Below are the formation energies of 11 crystals of space group Cmmm. They come from SevenNet-l3i5 calculations in SevenNet. The column for mean atomic mass is derived from the formula rather than calculated.

```
crystal      mean atomic mass (u)  formation energy (eV/atom)
WMo3                        117.9                      −0.015
TiW                         115.9                      −0.070
Fe6Ni3IrRu2                  75.5                      −0.024
AlWSe2S2                     72.1                      −0.426
InBiF4                       66.6                      −2.165
TaAsO4                       53.3                      −1.926
ZnCdO2                       52.4                      −1.187
Zr3HfO8                      48.3                      −3.324
TaAlO4                       45.3                      −2.870
Mn2GaB2                      40.2                      −0.397
Ca3MgO4                      26.1                      −2.814
```

A trend links the two properties. When the mean atomic mass is higher, the formation energy is usually higher as well. An exception is InBiF4. Its mean atomic mass of 66.6 u is higher than the 40.2 u of Mn2GaB2. Its formation energy of −2.165 eV/atom is lower than the −0.397 eV/atom of Mn2GaB2. The formation energy ranges from −3.324 eV/atom for Zr3HfO8 to −0.015 eV/atom for WMo3. For the 5 crystals that contain oxygen, the formation energy averages −2.424 eV/atom. The remaining crystals average −0.516 eV/atom.